The table below lists the formation energy and volume per atom of 17 crystals that contain aluminium. All values were calculated with PBE in GPAW 26.7.0.

```
crystal         structure  formation energy (eV/atom)  volume per atom (Å³)
LaAlTe3             I-4m2                     −0.8852                 37.57
AlGaCdTe4             I-4                     −0.4270                 33.59
Al3In3Bi3AsP2          Cm                     −0.1247                 30.06
AlInTe2              R-3m                     −0.2936                 28.98
Al2GaSbAs2           P3m1                     −0.3149                 25.80
AlGaSe3              C2/m                     −0.6421                 23.09
BaCaAl4Ga4           Cmmm                     −0.3306                 21.89
AlGaSe3               R3c                     −0.5943                 21.67
AlAg3          Cu3Au type                     −0.0561                 17.14
Al5CuRuW           P4/mmm                     −0.2943                 14.42
Ti3Al3RhRu5          P4mm                     −0.7617                 14.17
AlCu               P4/mmm                     −0.1539                 13.65
SrLiAlF6             P312                     −3.5524                 13.32
Sr2TaAlO6          P4/mmm                     −2.9873                 12.42
YScAlInO6              R3                     −2.8158                 12.04
TaAl4C4             P-3m1                     −0.2185                 11.50
NbAlC2             P4/mmm                     −0.0824                 10.59
```

The volume per atom is largest for LaAlTe3 (37.57 Å³). It is smallest for NbAlC2 (10.59 Å³). Sorting the crystals by volume per atom leaves their formation energies without a recognizable pattern. Averaged over the 3 crystals that contain tellurium, the volume per atom is 33.38 Å³. For the remaining crystals the mean is 17.27 Å³.